The mean nearest-neighbour distances shown here for 15 crystals that contain niobium are calculated values. VASP was used, with rSCAN as the method. The mean atomic mass column is obtained from the formula alone, not from the calculations.

| crystal | structure | mean nearest-neighbour distance (Å) | mean atomic mass (u) |
|---|---|---|---|
| NbRu | P4/mmm | 2.74 | 97.0 |
| NbAl3 | I4/mmm | 2.71 | 43.5 |
| Nb3Ga | Pm-3n | 2.67 | 87.1 |
| Nb6AlSb | Pm-3 | 2.66 | 88.3 |
| NbAs | I4_1md | 2.63 | 83.9 |
| NbCo2Rh | P4/mmm | 2.61 | 78.4 |
| TaNb3P4 | Pmmm | 2.50 | 72.9 |
| TaNbNi6 | Pmm2 | 2.50 | 78.3 |
| Ti3Nb3Al2C4 | P-3m1 | 2.27 | 43.7 |
| NbN | WC type | 2.23 | 53.5 |
| Sr2HfNbO6 | P4/mmm | 2.21 | 54.3 |
| TiNbN2 | P-6m2 | 2.16 | 42.2 |
| NbCrCN | P3m1 | 2.10 | 42.7 |
| ScNbO4 | P-4m2 | 2.01 | 33.6 |
| LiNbO3 | R3c | 1.93 | 29.6 |

In general, the mean atomic mass is higher where the mean nearest-neighbour distance is larger. This does not hold for every pair. NbAl3 has a larger mean nearest-neighbour distance than TaNbNi6 (2.71 Å against 2.50 Å), but a lower mean atomic mass (43.5 u against 78.3 u). The largest mean nearest-neighbour distance in the table is found for NbRu (2.74 Å), the smallest for LiNbO3 (1.93 Å). Although the mean nearest-neighbour distance is nearly the same for NbRu (2.74 Å) and NbAl3 (2.71 Å), their mean atomic mass is not: 97.0 u for NbRu, 43.5 u for NbAl3.